This table covers 9 crystals that contain hafnium. Their mean nearest-neighbour distance, formation energy and density come from PBE calculations run in VASP 6.6.1.

| crystal | mean nearest-neighbour distance (Å) | formation energy (eV/atom) | density (g/cm³) |
|---|---|---|---|
| Y2Sc2ZrHfO10 (Cm) | 2.0942 | -3.5491 | 4.91 |
| Sr3HfTi2O9 (P4/mmm) | 2.1428 | -3.2176 | 5.83 |
| HfAl2CdO6 (P-3m1) | 1.9217 | -2.6004 | 6.37 |
| Ba3HfNb2O9 (P4/mmm) | 2.2411 | -3.0211 | 7.11 |
| Hf2InCuO6 (P4/mmm) | 2.1894 | -2.0653 | 7.80 |
| HfTiVN3 (Imm2) | 2.1250 | -1.4734 | 8.68 |
| ZrHfTiN3 (P3m1) | 2.2120 | -1.7281 | 8.91 |
| Hf3O (R-3c) | 2.2490 | -1.3712 | 13.25 |
| Hf2Ta4WC7 (Cm) | 2.2230 | -0.6643 | 13.98 |

Of all entries, Hf2Ta4WC7 reaches the highest density (13.98 g/cm³) and Y2Sc2ZrHfO10 the lowest (4.91 g/cm³). Where the formation energy is higher, the density is usually higher too. The tendency fails for HfAl2CdO6 and Ba3HfNb2O9. Although HfAl2CdO6 has the higher formation energy, -2.6004 eV/atom against -3.0211 eV/atom, its density of 6.37 g/cm³ is lower than the 7.11 g/cm³ of Ba3HfNb2O9. For the rest of the table the mean density is 10.52 g/cm³, compared with 7.54 g/cm³ for the 6 crystals that contain oxygen.